## Crystals of three elements and their calculated electronic permittivity and minimum direct gap

Calculated electronic permittivity and minimum direct gap for 13 crystals of three elements are given in the table. The calculations used r2SCAN+D3(BJ) as implemented in the unnamed plane-wave code.

```
crystal                    electronic relative permittivity  minimum direct gap (eV)
BeIBr (Ima2)                                           3.25                     5.03
HfSiO4 (I4_1/amd)                                      3.71                     6.41
NaNbO3 (R-3)                                           3.77                     4.60
LuNbO4 (I4_1/a)                                        4.62                     4.30
MgTiO3 (R3c)                                           4.71                     4.07
TaBO4 (I4_1/amd)                                       4.78                     4.11
ScNbO4 (P2/c)                                          4.99                     4.08
PaYO4 (I4_1/amd)                                       5.01                     3.42
CaTiO3 (R3c)                                           5.29                     3.27
InAlN2 (P-4m2)                                         5.62                     1.58
SrTiO3 (cubic perovskite)                              5.63                     2.64
HfSiS4 (I4_1/amd)                                      7.58                     2.24
MgGeP2 (I-42d)                                         8.34                     1.69
```

Crystals with a larger minimum direct gap tend to have a lower electronic permittivity, although the trend is not strict. One departure from the trend: HfSiS4 has a larger minimum direct gap than InAlN2 (2.24 eV versus 1.58 eV), while its electronic permittivity is higher (7.58 versus 5.62).